### Calculated formation energies for crystals that contain lead

Below are 10 crystals that contain lead. We calculated their formation energies with rev-vdW-DF2, using VASP. The mean atomic mass is not a calculated result. It follows from the formula.

```
crystal,structure,formation energy (eV/atom),mean atomic mass (u)
SnPbC2,P3m1,1.1798,87.5
GePb3C4,Pmm2,0.9587,92.8
SiPb3C2,P3m1,0.7911,112.3
TiPbC2,P3m1,0.6338,69.8
PbAs2Se5C,P3m1,0.3429,84.9
Si4SnPbC4,R3m,-0.0678,48.6
Ge3PbSe4,I4/mmm,-0.2789,92.6
Pb2TeS,Pmmm,-0.4994,143.5
SnPb4Se4S,I4mm,-0.5650,129.5
MgPbS2,P-6m2,-0.8156,73.9
```

SnPbC2 has the highest formation energy in the table, with 1.1798 eV/atom. MgPbS2 has the lowest formation energy, with −0.8156 eV/atom. Plot formation energy against mean atomic mass for these crystals. The points show no clear pattern.

The mean atomic mass of GePb3C4 is 92.8 u. That of Ge3PbSe4 is 92.6 u, almost the same. Still, their formation energy values differ clearly: 0.9587 eV/atom and −0.2789 eV/atom. The mean formation energy is 0.6398 eV/atom for the 6 crystals that contain carbon. It is −0.5397 eV/atom for the remaining crystals. Keep in mind that some of these crystals exist only on paper. Calculations like these cannot tell whether all of them can be made.